**Crystals that contain cadmium: maximum atomic spin moment and Fermi velocity**

The table below lists the maximum atomic spin moment and Fermi velocity of 14 crystals that contain cadmium. All values were calculated with PBEsol in VASP.

```
crystal	structure	max. spin moment of an atom (μB)	mean Fermi velocity (×10⁵ m/s)
MnCdTe2	P-3m1	4.09	3.823
Mn2CdSi	P4/mmm	2.25	3.773
EuCd	R-3m	6.71	2.436
CrCdSe2	R3m	3.58	2.958
PrCdHg2	Heusler	2.04	1.303
CdCo	WC type	1.53	2.353
MnCdCoSi	P4mm	2.43	4.212
CdCoS2	R3m	1.48	3.071
TmCd	CsCl type	1.28	0.901
Mn2CdCo	F-43m	3.25	1.456
CdFeTeSe	R3m	3.22	1.373
CdFeIrPb	P4mm	2.60	2.347
CdFeSO	R3m	3.26	1.889
NdCd	CsCl type	3.25	0.937
```

The largest maximum atomic spin moment in the table is found for EuCd (6.71 μB), and the smallest maximum atomic spin moment for TmCd (1.28 μB). The maximum atomic spin moment does not follow the Fermi velocity in any clear way for the crystals listed here.

Whether all of these crystals can be made is not shown by calculations of this kind, and some of them exist only on paper.